Calculated values of density and volume per atom for crystals of three elements

The table below lists the density and volume per atom of 18 crystals of three elements, as they were calculated with r2SCAN in the unnamed code. The mean atomic mass listed in the table followed from the formula alone, not from the calculations.

```
crystal      structure  density (g/cm³)  mean atomic mass (u)  volume per atom (Å³)
ZnCdTe2           P3m1             5.64                108.25                31.860
Hg3PbS4          P-43m             6.89                117.15                28.217
VIr2W             Imma            17.90                154.81                14.364
GaCu3N           Pm-3m             7.46                 54.87                12.214
AlCu2Ag           P4mm             7.96                 65.49                13.654
SiGeSn            P3m1             4.72                 73.14                25.748
HfPbH6            R-3m             9.00                 48.97                 9.033
SnPb3Se4          Cmmm             7.57                132.02                28.949
YH2F            P6/mmm             3.29                 27.48                13.871
Si2GeN4           Imma             4.99                 26.40                 8.794
Al4NiMo         I4/mmm             4.25                 43.76                17.109
Cd5HgO6           C2/m             8.97                 71.55                13.253
ZrTiC2           P-3m1             5.83                 40.78                11.623
Co2Ni3Si10      I4/mmm             5.01                 38.32                12.703
Mg4Te3Se         Pm-3m             4.65                 69.87                24.955
TiWC2           P4/mmm            10.45                 63.93                10.164
ZnCdSb4           F222             6.15                110.81                29.920
Rb2PbO2     P2_12_12_1             5.46                 82.03                24.960
```

In most cases, a crystal with a larger volume per atom than another also had a higher mean atomic mass. One exception was YH2F: its volume per atom was larger than that of TiWC2 (13.871 Å³ against 10.164 Å³), yet its mean atomic mass, 27.48 u, was lower than the 63.93 u of TiWC2. Splitting the table into the 3 crystals that contain cadmium and the rest gave mean values of the volume per atom of 25.011 Å³ and 17.091 Å³, respectively.